The table below gives mean nearest-neighbour distances for 11 crystals that contain zirconium, calculated with LDA using the unnamed plane-wave code. Keep in mind that the mean atomic mass is fixed by the formula alone and is not a calculated result.

<table>
<tr><th>crystal</th><th>structure</th><th>mean nearest-neighbour distance (Å)</th><th>mean atomic mass (u)</th></tr>
<tr><td>ZrSiGe2Te8</td><td>C2/m</td><td>2.78</td><td>107.11</td></tr>
<tr><td>BaZrS3</td><td>P6_3/mmc</td><td>2.69</td><td>64.95</td></tr>
<tr><td>ZrTiSe4</td><td>P-4m2</td><td>2.59</td><td>75.83</td></tr>
<tr><td>ZrPtSe4</td><td>P2/m</td><td>2.56</td><td>100.36</td></tr>
<tr><td>ZrTiS4</td><td>P-4m2</td><td>2.46</td><td>44.56</td></tr>
<tr><td>ZrHfC</td><td>Pmn2_1</td><td>2.25</td><td>93.91</td></tr>
<tr><td>BaSrZrHfO6</td><td>Pmmm</td><td>2.22</td><td>59.07</td></tr>
<tr><td>ZrO2</td><td>P4_2/nmc</td><td>2.07</td><td>41.07</td></tr>
<tr><td>Zr3HfO8</td><td>P-4m2</td><td>2.07</td><td>48.35</td></tr>
<tr><td>ZrTiO4</td><td>Cmmm</td><td>1.97</td><td>33.85</td></tr>
<tr><td>ZrHf2GeO8</td><td>C2</td><td>1.96</td><td>54.07</td></tr>
</table>

The largest mean nearest-neighbour distance here is that of ZrSiGe2Te8, 2.78 Å, and the smallest is that of ZrHf2GeO8, 1.96 Å. As a rule, the mean atomic mass is higher where the mean nearest-neighbour distance is larger. This is a tendency, not a strict law. ZrO2 and ZrHf2GeO8 are an example where the tendency fails: the mean nearest-neighbour distance of ZrO2 is larger (2.07 Å against 1.96 Å), and still its mean atomic mass, 41.07 u, is lower than the 54.07 u found for ZrHf2GeO8. Compare ZrHfC and BaSrZrHfO6. Their mean nearest-neighbour distances, 2.25 Å and 2.22 Å, are close, while their mean atomic masses are not: 93.91 u for ZrHfC, 59.07 u for BaSrZrHfO6.